The following table holds calculated values of the volume per atom, density and minimum direct gap for 10 crystals of space group Pm. The calculations were done with r2SCAN in VASP 6.6.1. The mean atomic mass in the table was not calculated but follows from the formula of each crystal.

```
crystal      volume per atom (Å³)  mean atomic mass (u)  density (g/cm³)  minimum direct gap (eV)
NaCuH2S2                    16.00                    25            2.640                    1.954
Al2Ga4As3P3                 21.52                    54            4.182                    1.675
Cs2Y2S3O                    26.93                    69            4.284                    2.395
YScGaN3                     12.09                    41            5.624                    1.461
Ge4Te3Se                    27.06                    94            5.772                    0.492
Zn5HgSe6                    23.77                    83            5.828                    1.125
Y2Tl2S3O                    24.67                    87            5.880                    2.169
HfZnAl2N4                   11.88                    44            6.185                    2.961
LaLuSc2O6                   13.01                    50            6.377                    3.789
In3BN4                      12.99                    51            6.570                    0.457
```

A tendency can be seen for the mean atomic mass to be higher where the volume per atom is larger. This does not hold for NaCuH2S2 and HfZnAl2N4. The volume per atom of NaCuH2S2 is larger (16.00 Å³ against 11.88 Å³), but its mean atomic mass is lower, at 25 u against 44 u.